The table lists the change in volume per atom, distance to the site's neighbours and substitution energy of 17 titanium-doped crystals, calculated with SevenNet-0 in SevenNet.

| crystal | crystal structure | defect | change in volume (%) | mean distance to neighbours (Å) | substitution energy (eV) |
|---|---|---|---|---|---|
| WGe2 | Immm | Ti-doped, +0.8% biaxial strain in the (100) plane, cell of 27 atoms | 0.30 | 2.775 | -1.1 |
| YSc2N3 | Pmmm | Ti-doped, cell of 24 atoms | -4.09 | 2.184 | -0.3 |
| Hf2Ge | I4/mcm | Ti-doped, cell of 24 atoms | -0.77 | 3.191 | 0.2 |
| AlGa2In2P5 | R3m | Ti-doped, cell of 30 atoms | -1.29 | 2.378 | -1.0 |
| GeO2 | P4_2/mnm | Ti-doped, cell of 24 atoms | 1.46 | 1.963 | -3.9 |
| LiSc2Pt | Heusler | Ti-doped, cell of 32 atoms | -0.85 | 2.756 | 0.4 |
| Ba2ScNbO6 | Fm-3m | Ti-doped, cell of 40 atoms | -1.35 | 2.047 | 1.0 |
| Hf2CN | C2/m | Ti-doped, cell of 32 atoms | -0.94 | 2.269 | 0.4 |
| Sc2GaInN4 | I4/mmm | Ti-doped, cell of 32 atoms | 0.02 | 2.178 | -2.8 |
| ZrHfSi2O8 | I-4m2 | Ti-doped, cell of 36 atoms | 2.10 | 1.792 | 0.1 |
| LaAlO3 | R-3c | Ti-doped, cell of 40 atoms | -0.90 | 2.605 | 3.6 |
| TaV2 | cubic Laves | Ti-doped, cell of 24 atoms | -0.25 | 2.981 | 0.3 |
| VB2 | P6/mmm | Ti-doped, cell of 24 atoms | 0.72 | 2.335 | -1.0 |
| Mo3Se4 | R-3 | Ti-doped, cell of 28 atoms | 0.06 | 2.713 | -1.4 |
| Nb4VC2N3 | P-6m2 | Ti-doped, cell of 40 atoms | 0.23 | 2.150 | -0.6 |
| Nb3Sn | Pm-3n | Ti-doped, cell of 32 atoms | -0.25 | 3.094 | -0.3 |
| Zr2CN | R-3m | Ti-doped, cell of 28 atoms | -1.31 | 2.290 | 0.3 |

The distance to the site's neighbours is largest for Ti-doped Hf2Ge, at 3.191 Å, and smallest for Ti-doped ZrHfSi2O8, at 1.792 Å. In this table, distance to the site's neighbours and substitution energy show no clear relation. Averaged over the 4 crystals that contain oxygen, the distance to the site's neighbours is 2.102 Å, against 2.561 Å for the remainder. Defect energies are for neutral defects, with atoms exchanged with the pure elements.